### Computed band gap, surface energy and work function for selected films with (010) faces that contain tin

The table below listed the band gap, surface energy and work function of 6 films with (010) faces that contain tin, all calculated with r2SCAN in VASP.

| crystal | crystal structure | film | band gap (eV) | surface energy (J/m²) | work function (eV) |
|---|---|---|---|---|---|
| NiCuAgSn(010) | P2_1/m | 8.6 Å | 0.00 | 0.99 | 4.60 |
| IrSnSe(010) | P2_1/c | 9.5 Å | 0.00 | 1.18 | 4.58 |
| Ni3Sn3Bi(010) | Cm | 10.2 Å | 0.00 | 0.98 | 4.47 |
| SiSn2Pb(010) | P2_1/m | 4.4 Å | 0.00 | 0.49 | 4.17 |
| AuSn4(010) | Ccce | 17.6 Å | 0.00 | 0.46 | 4.14 |
| Ca2GeSn(010) | Amm2 | 9.3 Å | 0.00 | 0.96 | 3.53 |

At one end of the range stood IrSnSe(010), with a surface energy of 1.18 J/m², the highest surface energy in the table. At the other end stood AuSn4(010), with 0.46 J/m². As a rule, though not without exceptions, the crystals with the higher surface energy were also those with the larger work function. For IrSnSe(010) compared with NiCuAgSn(010), the tendency was reversed. The surface energy was 1.18 J/m² against 0.99 J/m², while the work function was 4.58 eV against 4.60 eV, so IrSnSe(010) had the higher surface energy and still the smaller work function.